Young's modulus and formation energy of crystals of three elements: calculated values

The table lists the Young's modulus and formation energy of 10 crystals of three elements. I calculated all values with MACE-MPA-0 in MACE.

```
crystal	structure	Young's modulus (GPa)	formation energy (eV/atom)
Si4Sn5C3	Cm	65.95	0.40
Cu2GeO4	I-42m	94.15	-1.08
Pd2RhIr	C2/m	274.14	0.10
MgSnP	P4/nmm	62.02	-0.26
FeNiS4	P2/m	185.87	-0.36
CuSnP2	I-42d	61.49	-0.03
TaGaAs	C2	216.76	-0.23
MnNi2Sb	Heusler	75.94	-0.14
Al3In2As5	Imm2	72.62	-0.37
ScNbSi2	Pmc2_1	220.92	-0.70
```

The formation energy is highest for Si4Sn5C3 (0.40 eV/atom) and lowest for Cu2GeO4 (-1.08 eV/atom). In this table, the Young's modulus and the formation energy show no clear relation. Crystals that contain tin (3 of them) average 0.04 eV/atom in formation energy, while the others average -0.40 eV/atom.